### Computed ionisation energy, band gap and electron affinity for sheets that contain selenium

What we had here were 10 sheets that contain selenium, and for each of them we calculated the ionisation energy, band gap and electron affinity with PBE+D3, using GPAW. All the crystal structures had been relaxed beforehand with PBE+D3(BJ), and those were the structures the calculations used.

| crystal | form | ionisation energy (eV) | band gap (eV) | electron affinity (eV) |
|---|---|---|---|---|
| Ga2SeS | 4 layers | 5.1 | 1.49 | 3.635 |
| GaSe | 2 layers | 5.2 | 1.52 | 3.728 |
| ZnSe | 2 layers | 5.8 | 2.02 | 3.741 |
| Sb2Se3 | single layer | 5.0 | 0.85 | 4.115 |
| As2Se3 | 2 layers | 4.9 | 0.76 | 4.150 |
| GaIn2Se3 | 2 layers | 5.4 | 1.14 | 4.219 |
| BiSb3Te5Se | single layer | 5.0 | 0.67 | 4.286 |
| InSe | turned 180°, Se over In | 5.7 | 1.10 | 4.568 |
| Bi2Se3 | 2 layers | 5.6 | 0.48 | 5.085 |
| SnSe2 | parallel, Se over Sn | 5.8 | 0.51 | 5.242 |

Looking down the electron affinity column, SnSe2 came out on top with 5.242 eV, while Ga2SeS was at the other end with 3.635 eV. Crystals whose band gap was larger usually had an electron affinity that was smaller, with some exceptions.

ZnSe and Ga2SeS were among the cases that broke the trend. With 2.02 eV, ZnSe had a band gap that was larger than the 1.49 eV of Ga2SeS, and still its electron affinity of 3.741 eV was larger than the 3.635 eV of Ga2SeS. We grouped together the 3 crystals that contain gallium. Their electron affinity averaged 3.861 eV, while the other crystals averaged 4.455 eV.